## Results on density of states near the Fermi level, mean nearest-neighbour distance and surface energy for films that contain nitrogen

The table below lists the density of states near the Fermi level, mean nearest-neighbour distance and surface energy of 14 films that contain nitrogen, as calculated with PBEsol in Quantum ESPRESSO.

| crystal | crystal structure | film | DOS within 0.2 eV of the Fermi level (states/eV per atom) | mean nearest-neighbour distance (Å) | surface energy (J/m²) |
|---|---|---|---|---|---|
| YSc4N5(110) | I4/mmm | 9.1 Å | 0.017 | 2.19 | 1.2 |
| Hf3C2N(001) | Immm | 19.4 Å | 0.255 | 2.24 | 4.2 |
| Ti3CN2(001) | I4/mmm | 6.4 Å | 0.328 | 2.07 | 1.4 |
| TiN(110) | rock salt | 8.9 Å | 0.387 | 2.03 | 3.0 |
| Zr2Ti2NbN5(100) | C2/m | 17.9 Å | 0.392 | 2.09 | 2.8 |
| Ti2NbN3(001) | Immm | 13.6 Å | 0.420 | 2.08 | 2.8 |
| HfN(001) | rock salt | 9.0 Å | 0.437 | 2.18 | 1.8 |
| Nb2CN(10-10) | R-3m | 5.4 Å | 0.454 | 2.02 | 2.9 |
| ZrNb3C2N2(11-20) | P3m1 | 6.1 Å | 0.529 | 2.09 | 3.1 |
| Zr2HfNbN4(11-20) | P-6m2 | 6.2 Å | 0.543 | 2.11 | 2.7 |
| Ti2N(001) | I4_1/amd | 6.6 Å | 0.699 | 2.03 | 2.1 |
| NbN(11-20) | NiAs type | 4.4 Å | 0.757 | 2.03 | 2.9 |
| Zr4CN(100) | Cmmm | 7.6 Å | 0.763 | 2.24 | 2.4 |
| TaNbN2(010) | Pmm2 | 4.4 Å | 0.963 | 2.10 | 3.4 |

No clear relation between density of states near the Fermi level and surface energy is apparent in this table. At the upper end of the range, Hf3C2N(001) reaches a surface energy of 4.2 J/m². At the lower end stands YSc4N5(110), with 1.2 J/m².